### Computed maximum atomic spin moment and Fermi velocity of selected crystals of space group P4/mmm

This table collects calculated maximum atomic spin moment and Fermi velocity for 12 crystals of space group P4/mmm. All values come from LDA calculations carried out in GPAW. Before these calculations, the structures were relaxed with PBEsol.

```
crystal  max. spin moment of an atom (μB)  mean Fermi velocity (×10⁵ m/s)
TiCo2Ni                              0.69                             2.2
AlFe2Co                              1.85                             2.3
Ca2CoAg                              0.76                             2.5
Ga2FeCo                              0.42                             2.6
NbCo2Pt                              0.34                             2.7
Co2NiRu                              1.01                             2.8
MnAl2                                0.81                             2.8
Mn2CoPd                              3.24                             2.9
FeCo2Ni                              2.47                             3.0
FeNiPt2                              2.97                             3.2
MnZn2                                2.57                             3.3
ZnFeO2                               2.45                             3.7
```

No crystal in the table exceeds the maximum atomic spin moment of Mn2CoPd, which is 3.24 μB, and none falls below that of NbCo2Pt, which is 0.34 μB. As a rule, though not without exceptions, the crystals whose maximum atomic spin moment is larger also have the higher Fermi velocity.

The tendency does not hold for Mn2CoPd and ZnFeO2. With a maximum atomic spin moment of 3.24 μB, Mn2CoPd exceeds ZnFeO2 (2.45 μB), while its Fermi velocity of 2.9 ×10⁵ m/s is lower than the 3.7 ×10⁵ m/s of ZnFeO2. Close agreement in maximum atomic spin moment between FeCo2Ni and ZnFeO2 (2.47 μB against 2.45 μB) is not matched in Fermi velocity, where the values are 3.0 ×10⁵ m/s and 3.7 ×10⁵ m/s.